The table below lists the density and volume per atom of 15 crystals of space group P6/mmm, all calculated with LDA in VASP 6.6.1.

\begin{tabular}{lrr}
\hline
crystal & density (g/cm³) & volume per atom (Å³) \\
\hline
Cs2Zn3TeN2 & 4.619 & 27.753 \\
Cs2Zn3SeN2 & 4.320 & 27.335 \\
Cs2Zn3SN2 & 3.991 & 27.151 \\
LaGe2 & 6.936 & 22.678 \\
EuGe2 & 7.728 & 21.288 \\
LaPd5 & 10.620 & 17.486 \\
LaRu3Ge2 & 9.616 & 16.905 \\
ReSeO6 & 5.365 & 13.973 \\
ZrCo6Ge6 & 9.024 & 12.465 \\
TaCo6Ge6 & 10.066 & 12.313 \\
TiCo6Ge6 & 8.730 & 12.251 \\
BaC2 & 7.313 & 12.213 \\
ThNi2H2 & 10.815 & 10.792 \\
ScBe5 & 2.510 & 9.924 \\
LiC12 & 2.322 & 8.309 \\
\hline
\end{tabular}

We looked for a link between the density and the volume per atom, but in this table there is no clear one. The density is the mean atomic mass divided by the volume per atom. With the mass in u and the volume in Å³, multiplying by 1.6605 gives the density in g/cm³.